Calculated net spin moment per atom and band gap on the k-point mesh of crystals that contain cadmium

The table lists the net spin moment per atom and band gap on the k-point mesh of 14 crystals that contain cadmium, calculated with r2SCAN in VASP. All values refer to crystal structures that had been relaxed with PBE+U in an earlier step. A gap below 0.1 eV counts as zero. The mean atomic mass is not a result of the calculations but follows directly from the chemical formula.

| crystal | structure | net moment per atom (μB) | mean atomic mass (u) | gap on the k-point mesh (eV) |
|---|---|---|---|---|
| TlCdFeF6 | P-31c | 0.0 | 54.07 | 2.2 |
| La2VCdO6 | P2_1/c | 0.1 | 53.72 | 0.7 |
| Cs4CdCo3F12 | C2 | 0.1 | 52.44 | 1.8 |
| Cs4CdFe3F12 | R-3m | 0.2 | 51.98 | 0.0 |
| RbCd3CoF9 | Cc | 0.2 | 46.62 | 0.4 |
| Cr2Cd2O5 | Ima2 | 0.7 | 45.42 | 0.1 |
| MnCdFeO4 | Pnma | 0.0 | 41.03 | 0.4 |
| CdFeCuF6 | P-31c | 0.6 | 38.42 | 0.1 |
| Mn2CdO5 | Cmcm | 0.8 | 37.79 | 0.0 |
| V2CdNiO6 | P1 | 0.4 | 36.90 | 0.6 |
| Ti2CdCoO6 | Pmc2_1 | 0.3 | 36.31 | 1.5 |
| Mn4Cr3CdO12 | R-3 | 1.2 | 34.01 | 0.0 |
| Ca2Cr3CdO9 | P2_1/m | 0.4 | 32.84 | 0.0 |
| CdNi2S2O10 | Fddd | 0.0 | 30.26 | 1.3 |

Net spin moment per atom and band gap on the k-point mesh are negatively correlated in this set: crystals whose net spin moment per atom is larger mostly have a smaller band gap on the k-point mesh. The trend does not hold for Ti2CdCoO6 and MnCdFeO4. Although the net spin moment per atom of Ti2CdCoO6, 0.3 μB, is larger than that of MnCdFeO4, 0.0 μB, the band gap on the k-point mesh of Ti2CdCoO6 (1.5 eV) is larger than that of MnCdFeO4 (0.4 eV). The mean net spin moment per atom is 0.8 μB for the 3 crystals that contain chromium and 0.2 μB for all other crystals in the table.